## Calculated band gap and bulk modulus across crystals of three elements

Below are calculated band gap and bulk modulus for 12 crystals of three elements. The calculations used r2SCAN+rVV10 and ran in the unnamed code.

```
crystal               band gap (eV)  bulk modulus (GPa)
CsAgO (I4/mmm)                1.796               26.60
GePbSe2 (R3m)                 0.512               28.14
Zr2SeS3 (P3m1)                0.856               36.65
NbSnS4 (P-3m1)                0.000               41.18
BaPbO2 (R-3m)                 0.000               44.55
GaAlP2 (P-4m2)                1.831               91.01
YNiSb (half-Heusler)          0.397              101.31
La2Zr2O7 (Fd-3m)              4.510              173.51
Be3CdO4 (I-42m)               3.638              185.12
MgGeO3 (R-3)                  4.886              192.38
MgBe3O4 (I-42m)               6.679              194.97
GaAlN2 (P3m1)                 3.393              207.23
```

The bulk modulus ranges from 26.60 GPa for CsAgO up to 207.23 GPa for GaAlN2. The bulk modulus and the band gap tend to rise together. Where the bulk modulus is higher, the band gap is usually larger too. The tendency does not hold for BaPbO2 and CsAgO. With 44.55 GPa against 26.60 GPa, BaPbO2 has the higher bulk modulus, but with 0.000 eV against 1.796 eV, its band gap is smaller.